# Table of distance to the site's neighbours and change in volume per atom for point defects in crystals that contain nickel

The table lists distance to the site's neighbours and change in volume per atom for 10 point defects in crystals that contain nickel, all calculated with SevenNet-0 in SevenNet.

```
crystal     crystal structure                      defect  mean distance to neighbours (Å)  change in volume (%)
CoNi3B2                  Fmm2                      25% Fe                            2.472                  0.27
HfCoNiSi2               I-4m2  Ga-doped, cell of 25 atoms                            2.423                  1.69
NiCu                  WC type                    12.5% Co                            2.498                 -0.53
KNi2Sb2P2                Immm                      25% Al                            2.355                  4.15
YNi2B2C                I4/mmm                      10% Cu                            2.167                  0.47
Al3NiPt                  P3m1  Mn-doped, cell of 30 atoms                            2.625                  0.28
CoNi2PdSi4                 Pm                    12.5% Pt                            2.436                  1.54
FeNi                       C2                    8.33% Co                            2.501                 -0.38
Hf6Ni16Ge7              Fm-3m  In-doped, cell of 29 atoms                            2.511                  1.73
Ni3Pt              Cu3Au type  Au-doped, cell of 32 atoms                            2.653                  1.93
```

The data gave no sign of a clear link between distance to the site's neighbours and change in volume per atom. The change in volume per atom ranged from -0.53 % for NiCu with 12.5% Co to 4.15 % for KNi2Sb2P2 with 25% Al.